### Computed values: band gap, maximum zone-centre phonon frequency without LO shift, lattice parameter a and density of crystals of space group I-42m

The table covers 7 crystals of space group I-42m. Its columns give the band gap, maximum zone-centre phonon frequency without LO shift, lattice parameter a and density. Every value comes from a calculation with r2SCAN in VASP 6.6.1.

| crystal | band gap (eV) | max. phonon at Γ, no LO shift (cm⁻¹) | a (Å) | density (g/cm³) |
|---|---|---|---|---|
| TiCdCu2Se4 | 0.73 | 326 | 5.771 | 5.4 |
| Al3InSb4 | 1.30 | 328 | 6.273 | 4.6 |
| Cu2HgGeS4 | 0.32 | 373 | 5.509 | 5.5 |
| Al3InAs4 | 1.85 | 374 | 5.780 | 4.3 |
| Al3InP4 | 2.01 | 448 | 5.576 | 3.1 |
| NiSi3P4 | 0.45 | 508 | 5.164 | 3.2 |
| Si7Ge | 0.69 | 510 | 5.467 | 2.7 |

The maximum zone-centre phonon frequency without LO shift is highest for Si7Ge and lowest for TiCdCu2Se4. The values are 510 cm⁻¹ and 326 cm⁻¹. The maximum zone-centre phonon frequency without LO shift tends to fall as the density rises. It is mostly lower where the density is higher. Check Cu2HgGeS4 and TiCdCu2Se4 for yourself. Cu2HgGeS4 has the higher density (5.5 g/cm³, against 5.4 g/cm³ for TiCdCu2Se4), yet its maximum zone-centre phonon frequency without LO shift (373 cm⁻¹) is higher than that of TiCdCu2Se4 (326 cm⁻¹). One element moves down a group in the series Al3InP4 448 cm⁻¹, Al3InAs4 374 cm⁻¹, Al3InSb4 328 cm⁻¹. The maximum zone-centre phonon frequency without LO shift goes down every time.